Maximum atomic spin moment, density of states near the Fermi level and degree of spin polarisation near the Fermi level for a set of crystals of two elements

For 9 crystals of two elements, the maximum atomic spin moment, density of states near the Fermi level and degree of spin polarisation near the Fermi level were calculated with LDA in VASP 6.6.1, and the results are collected in the table. The mean atomic mass in the table is not a result of the calculations but follows directly from the chemical formula.

| crystal | structure | mean atomic mass (u) | max. spin moment of an atom (μB) | DOS within 0.2 eV of the Fermi level (states/eV per atom) | degree of spin polarisation (%) |
|---|---|---|---|---|---|
| Fe2Ni3 | R-3m | 58 | 0.28 | 1.715 | 15 |
| SmTe | rock salt | 139 | 5.54 | 5.014 | 97 |
| TmMg | CsCl type | 97 | 1.21 | 5.470 | 85 |
| Ni3Au | Pmmm | 93 | 0.54 | 1.517 | 72 |
| Fe2B | I4/mcm | 41 | 1.10 | 1.057 | 18 |
| MnGe | P2_13 | 64 | 0.97 | 0.861 | 29 |
| FeB | Pnma | 33 | 1.06 | 0.844 | 76 |
| CdCo | P6/mmm | 86 | 1.28 | 0.969 | 55 |
| Co3Ge2 | P-6m2 | 64 | 0.45 | 1.058 | 28 |

The largest maximum atomic spin moment in the table belongs to SmTe (5.54 μB), the smallest to Fe2Ni3 (0.28 μB). As a rule, the crystals with the larger maximum atomic spin moment are also those whose degree of spin polarisation near the Fermi level is higher. Fe2B and Ni3Au go against this tendency. The maximum atomic spin moment of Fe2B is larger (1.10 μB against 0.54 μB), while its degree of spin polarisation near the Fermi level is lower: 18 % against 72 %.